Table lists 16 sulfur interstitials with defect formation energy and maximum shift of a host atom, calculated with MACE-MPA-0+D3(BJ) in MACE.

\begin{tabular}{lrrrr}
\hline
crystal & crystal structure & defect & defect formation energy (eV) & max. shift of a host atom (Å) \\
\hline
Sb4Te3S3 & P-1 & S interstitial, cell of 31 atoms & 1.5 & 0.286 \\
SrMg2CS & P3m1 & S interstitial, cell of 31 atoms & -1.0 & 0.506 \\
SnSeS & P6\_3mc & S interstitial, +1.6\% biaxial strain in the (0001) plane, cell of 25 atoms & 0.9 & 0.533 \\
BiSI & Pnma & S interstitial, cell of 25 atoms & 1.0 & 0.781 \\
MoS2 & P6\_3/mmc & S interstitial, +0.75\% biaxial strain in the (0001) plane, cell of 25 atoms & 3.5 & 0.798 \\
Cu2ZnSnS4 & I-42m & S interstitial, cell of 33 atoms & 1.8 & 0.814 \\
Ga2SeS & R3m & S interstitial, cell of 53 atoms & 0.6 & 1.023 \\
Hf2SeS3 & P3m1 & S interstitial, cell of 25 atoms & 1.2 & 1.028 \\
ZrHfSe2S2 & P3m1 & S interstitial, cell of 25 atoms & 0.9 & 1.036 \\
HfS2 & CdI2 type & S interstitial, −3\% biaxial strain in the (0001) plane, cell of 28 atoms & 4.2 & 1.045 \\
CdHgS2 & P3m1 & S interstitial, cell of 37 atoms & 0.9 & 1.056 \\
ZnHgS2 & P3m1 & S interstitial, cell of 37 atoms & 1.0 & 1.110 \\
InS & P-6m2 & S interstitial, cell of 33 atoms & 2.5 & 1.150 \\
Cd5Te2SeS2 & R3m & S interstitial, cell of 31 atoms & 0.8 & 1.168 \\
Mo2Se3S & P-3m1 & S interstitial, cell of 37 atoms & 1.1 & 1.428 \\
WSeS & P-6m2 & S interstitial, cell of 25 atoms & 1.2 & 1.512 \\
\hline
\end{tabular}

Of all entries, the S interstitial in HfS2 has the highest defect formation energy and the S interstitial in SrMg2CS the lowest (4.2 eV and -1.0 eV). Defect formation energy and maximum shift of a host atom show no consistent trend here. Defect energies: neutral defects, atoms exchanged with the pure elements.